The table below lists the elastic constant C33, volume per atom and Fermi velocity of 9 crystals of two elements, which I calculated with rev-vdW-DF2 in CP2K.

| crystal | C33 (GPa) | volume per atom (Å³) | mean Fermi velocity (×10⁵ m/s) |
|---|---|---|---|
| TaB2 (P6/mmm) | 445.96 | 9.1 | 8.63 |
| ScB2 (P6/mmm) | 371.22 | 9.9 | 5.93 |
| YB2 (P6/mmm) | 338.63 | 12.1 | 6.03 |
| Ag3Au (P4/mmm) | 136.62 | 17.5 | 11.42 |
| TiSe2 (CdI2 type) | 42.35 | 21.8 | 3.75 |
| IrPb (NiAs type) | 187.71 | 22.2 | 3.76 |
| TaSe2 (CdI2 type) | 46.45 | 22.2 | 5.10 |
| PdPb (NiAs type) | 131.84 | 23.3 | 7.98 |
| GeSn (R-3m) | 78.30 | 30.8 | 5.19 |

On the whole, the volume per atom is smaller where the elastic constant C33 is higher. One pair that does not fit is PdPb (elastic constant C33 131.84 GPa, volume per atom 23.3 Å³) and TiSe2 (elastic constant C33 42.35 GPa, volume per atom 21.8 Å³). The elastic constant C33 of PdPb is higher, and still its volume per atom is larger. Mean elastic constant C33: 385.27 GPa for the 3 crystals that contain boron, 103.88 GPa for the others.